For 10 films with (100) faces, I give the density of states near the Fermi level and work function below. These are calculated values, obtained with r2SCAN+rVV10 as implemented in VASP 6.6.1. All calculations start from structures relaxed with r2SCAN.

```
crystal          crystal structure    film  DOS within 0.2 eV of the Fermi level (states/eV per atom)  work function (eV)
RuC2(100)                     Pmmn   3.8 Å                                                        0.8                 4.8
RhW(100)                      Pmma  13.2 Å                                                        0.7                 4.9
LaRhGe3(100)                  I4mm   8.8 Å                                                        0.5                 4.2
WGe2(100)                   I4/mmm   6.6 Å                                                        0.7                 5.0
Co3Ni2Si10(100)               C2/m  10.9 Å                                                        0.3                 5.1
NiRuMo(100)                   C2/m   9.3 Å                                                        0.9                 4.5
LaPd2Sb2(100)               P4/nmm   9.3 Å                                                        0.5                 4.3
Ti2Mo3(100)                   C2/m  12.7 Å                                                        1.1                 3.6
HfSi(100)                     Pnma  10.2 Å                                                        0.5                 2.8
SrPd2Ge2(100)               I4/mmm   4.4 Å                                                        0.7                 3.7
```

The density of states near the Fermi level is highest for Ti2Mo3(100) and lowest for Co3Ni2Si10(100), at 1.1 states/eV per atom and 0.3 states/eV per atom respectively. The work function does not follow the density of states near the Fermi level in any clear way here.